# Table of in-plane Young's modulus and work function for single layers

The table below gives the in-plane Young's modulus and work function of 6 single layers, as calculated with PBE in VASP.

| crystal | in-plane Young's modulus (N/m) | work function (eV) |
|---|---|---|
| GeSn2Te6 | 19 | 5.1 |
| Ga2Te2Se | 48 | 5.2 |
| SnTe2 | 18 | 5.2 |
| SnTeSe | 22 | 5.2 |
| CrSe2 | 50 | 5.5 |
| IrO2 | 131 | 6.4 |

The work function is largest for IrO2 (6.4 eV) and smallest for GeSn2Te6 (5.1 eV). A tendency can be seen for the in-plane Young's modulus to be higher where the work function is larger. This does not hold for SnTe2 and GeSn2Te6. The work function of SnTe2 is larger (5.2 eV against 5.1 eV), but its in-plane Young's modulus is lower, at 18 N/m against 19 N/m. For the 3 crystals that contain tin, the mean work function is 5.2 eV. For the remaining ones, it is 5.7 eV.